The table lists the distance to the site's neighbours, maximum gap near the Fermi level and maximum atomic spin moment of 8 point defects in crystals that contain aluminium, calculated with PBEsol in the unnamed code.

```
crystal      crystal structure                      defect  mean distance to neighbours (Å)  max. gap near the Fermi level (eV)  max. spin moment of an atom (μB)
LaAlO3                    R-3c  Pb-doped, cell of 40 atoms                             2.70                                3.85                              0.15
AlAgO2                    R-3m   P-doped, cell of 52 atoms                             2.32                                0.72                              0.31
Al2GaInO6                   Cm  Hg-doped, cell of 40 atoms                             2.12                                1.87                              0.21
AlGaO3                     R32  Zn-doped, cell of 40 atoms                             2.05                                3.63                              0.12
TaAlO4                    C2/m   N-doped, cell of 36 atoms                             1.99                                2.87                              0.53
AlN                   wurtzite  Mn-doped, cell of 72 atoms                             1.95                                1.30                              3.08
LiAl10CuO16               P2/m  Zn-doped, cell of 28 atoms                             1.94                                2.31                              0.61
Li2AlGaO4               C222_1                    12.5% Ti                             1.88                                3.85                              0.40
```

Across the table, Pb-doped LaAlO3 is at the top end of the distance to the site's neighbours range with 2.70 Å, and Li2AlGaO4 with 12.5% Ti is at the bottom end with 1.88 Å. In general, a larger distance to the site's neighbours goes with a smaller maximum atomic spin moment in this table.

One exception is P-doped AlAgO2 compared with Zn-doped AlGaO3. Its distance to the site's neighbours of 2.32 Å exceeds the 2.05 Å of Zn-doped AlGaO3, while its maximum atomic spin moment of 0.31 μB is larger than the 0.12 μB of Zn-doped AlGaO3. Mn-doped AlN and Zn-doped LiAl10CuO16 have nearly the same distance to the site's neighbours (1.95 Å and 1.94 Å) but clearly different maximum atomic spin moment (3.08 μB and 0.61 μB).